# Computed net spin moment per atom and volume per atom across crystals that contain iridium

For this table we calculated the net spin moment per atom and volume per atom of 9 crystals that contain iridium, using PBE as implemented in VASP. No calculation was needed for the mean atomic mass, because it is set by the formula of each crystal.

\begin{tabular}{lrrrr}
\hline
crystal & structure & net moment per atom (μB) & volume per atom (Å³) & mean atomic mass (u) \\
\hline
Sr2NiIrO6 & I4/m & 0.484 & 12.5 & 52.2 \\
NiCuIr & P3m1 & 0.219 & 12.8 & 104.8 \\
CoIrW5Mo & Pmm2 & 0.163 & 15.4 & 158.3 \\
Zr2VIr3Si3 & Amm2 & 0.160 & 15.5 & 99.4 \\
Y3FeIr5 & R-3 & 0.000 & 18.3 & 142.6 \\
Hf4NiIr & F-43m & 0.000 & 18.8 & 160.8 \\
Ti2NbNiIr2 & Pmma & 0.000 & 14.9 & 105.3 \\
NiIrGe4 & I4/mcm & 0.000 & 15.7 & 90.2 \\
MnIn2Ir5B2 & P4/mbm & 0.000 & 13.9 & 126.7 \\
\hline
\end{tabular}

Crystals with a larger net spin moment per atom tend to have a smaller volume per atom, though not in every case. One exception is Zr2VIr3Si3. Its net spin moment per atom is larger than that of MnIn2Ir5B2 (0.160 μB against 0.000 μB), yet its volume per atom is larger (15.5 Å³ against 13.9 Å³). Among the crystals in the table, Hf4NiIr has the largest volume per atom at 18.8 Å³, and Sr2NiIrO6 has the smallest at 12.5 Å³.